### Calculated density, lattice parameter a and density of states near the Fermi level for crystals of the CdI2 type

We calculated density, lattice parameter a and density of states near the Fermi level for 6 crystals of the CdI2 type with LDA in VASP 6.6.1, and the results are collected in the table below. The mean atomic mass column is worked out from the formula and is not an output of the calculations.

```
crystal  density (g/cm³)   a (Å)  DOS within 0.2 eV of the Fermi level (states/eV per atom)  mean atomic mass (u)
NbRe2               16.8  4.4166                                                      0.813                 155.1
NbMo2               10.0  4.4516                                                      0.533                  94.9
TaS2                 7.5  3.2969                                                      0.453                  81.7
NbS2                 4.9  3.2902                                                      0.516                  52.3
VS2                  4.1  3.1067                                                      0.649                  38.4
Li2H                 0.8  2.7683                                                      0.203                   5.0
```

Of all the crystals listed, NbMo2 has the largest lattice parameter a (4.4516 Å) and Li2H the smallest (2.7683 Å). Sorting by density mostly sorts by lattice parameter a as well: crystals with a higher density generally show a larger lattice parameter a. The trend breaks for NbRe2 and NbMo2. With 16.8 g/cm³ against 10.0 g/cm³, the density of NbRe2 is higher, while its lattice parameter a of 4.4166 Å is smaller than the 4.4516 Å of NbMo2. Taking the 3 crystals that contain niobium as one group, their mean lattice parameter a is 4.0528 Å, while the rest of the table averages 3.0573 Å. The series VS2 3.1067 Å, NbS2 3.2902 Å, TaS2 3.2969 Å swaps one element for the next one down its group, and the lattice parameter a goes up each time.